## Outward shift of the neighbours and maximum shift of a host atom calculated for germanium vacancies

We report here the outward shift of the neighbours and maximum shift of a host atom of 8 germanium vacancies, as calculated at the PBEsol level in GPAW.

| crystal | crystal structure | defect | mean outward shift of neighbours (Å) | max. shift of a host atom (Å) |
|---|---|---|---|---|
| HfGe2 | Cmcm | Ge vacancy (8-fold site), cell of 29 atoms | -0.1 | 0.194 |
| Si7Ge | P-43m | Ge vacancy, cell of 31 atoms | -0.2 | 0.203 |
| MnAlGe | P4/nmm | Ge vacancy, cell of 23 atoms | -0.1 | 0.220 |
| Si5Ge3 | Amm2 | Ge vacancy (site 1 of 2), +4.5% biaxial strain in the (001) plane, cell of 31 atoms | -0.2 | 0.299 |
| Si3Ge | Pmn2_1 | Ge vacancy, cell of 31 atoms | -0.4 | 0.540 |
| Si2GeC | Cm | Ge vacancy (site 2 of 3), cell of 35 atoms | -0.4 | 0.559 |
| Ge5Sn | P3m1 | Ge vacancy (site 4 of 5), cell of 23 atoms | -0.4 | 1.067 |
| SiGe4Sn3 | P3m1 | Ge vacancy (site 2 of 4), cell of 31 atoms | -0.5 | 1.783 |

The outward shift of the neighbours broadly decreases as the maximum shift of a host atom increases across the table. The Ge vacancy in MnAlGe and the Ge vacancy in Si7Ge depart from this pattern: with 0.220 Å against 0.203 Å, the Ge vacancy in MnAlGe has the larger maximum shift of a host atom, yet its outward shift of the neighbours of -0.1 Å is larger than the -0.2 Å found for the Ge vacancy in Si7Ge.